# Results for crystals of three elements: Poisson's ratio and elastic constant C44

For 12 crystals of three elements, the table gives the Poisson's ratio and elastic constant C44 calculated with r2SCAN in the unnamed plane-wave code.

```
crystal           structure  Poisson's ratio  C44 (GPa)
MgCdS2                P-4m2            0.357         28
Cu3Ag3Sn2             P-6m2            0.355         42
HgReO3     cubic perovskite            0.353         67
TiAlCu                 P3m1            0.302         47
TiWC                  I-4m2            0.295        100
V2SiC                P4/mmm            0.286         61
LuAl3O6                  R3            0.270        108
AlBiO3     cubic perovskite            0.244        151
NaCoO2                 R-3m            0.231         85
Zr3CN2               I4/mmm            0.217        160
Ca3MgO4              P4/mmm            0.213         86
Li2TiAl             Heusler            0.182         79
```

With 160 GPa, Zr3CN2 has the highest elastic constant C44 listed, while MgCdS2 has the lowest at 28 GPa. The table shows a tendency for a higher elastic constant C44 to go along with a lower Poisson's ratio. LuAl3O6 and Li2TiAl go against this tendency. The elastic constant C44 of LuAl3O6 is higher (108 GPa against 79 GPa), but its Poisson's ratio is higher (0.270 against 0.182).